Distance to the site's neighbours and substitution energy of point defects in crystals that contain ruthenium, as calculated

For 7 point defects in crystals that contain ruthenium we calculated the distance to the site's neighbours and substitution energy with LDA in the unnamed plane-wave code, and the table collects the results.

| crystal | crystal structure | defect | mean distance to neighbours (Å) | substitution energy (eV) |
|---|---|---|---|---|
| Ru3OsB8 | Amm2 | Fe-doped, cell of 36 atoms | 2.1101 | 0.0 |
| Ru2PS2Br | P2_1 | Se-doped, cell of 24 atoms | 2.4367 | 0.0 |
| EuRu4P12 | Im-3 | Os-doped, cell of 34 atoms | 2.3364 | 0.3 |
| Al4RhRu3 | Im-3m | Cu-doped, cell of 32 atoms | 2.5807 | 1.3 |
| YRu3B2 | Cmmm | Sr-doped, −1.6% biaxial strain in the (10-10) plane, cell of 36 atoms | 3.1056 | 1.8 |
| RuSi | CsCl type | In-doped, cell of 32 atoms | 2.6097 | 2.1 |
| Sr2TiRuO6 | P4/mmm | Na-doped, cell of 40 atoms | 2.7427 | 3.5 |

The distance to the site's neighbours spans from 2.1101 Å for Fe-doped Ru3OsB8 up to 3.1056 Å for Sr-doped YRu3B2. Roughly speaking, the crystals that have the larger distance to the site's neighbours are also the ones with the higher substitution energy, though there are exceptions. Not every pair fits. For Se-doped Ru2PS2Br the distance to the site's neighbours is 2.4367 Å and for Os-doped EuRu4P12 it is 2.3364 Å, so Se-doped Ru2PS2Br is ahead there. Its substitution energy, however, is lower: 0.0 eV for Se-doped Ru2PS2Br, 0.3 eV for Os-doped EuRu4P12. All defects here are neutral. Their energies assume that atoms are exchanged with the pure elements.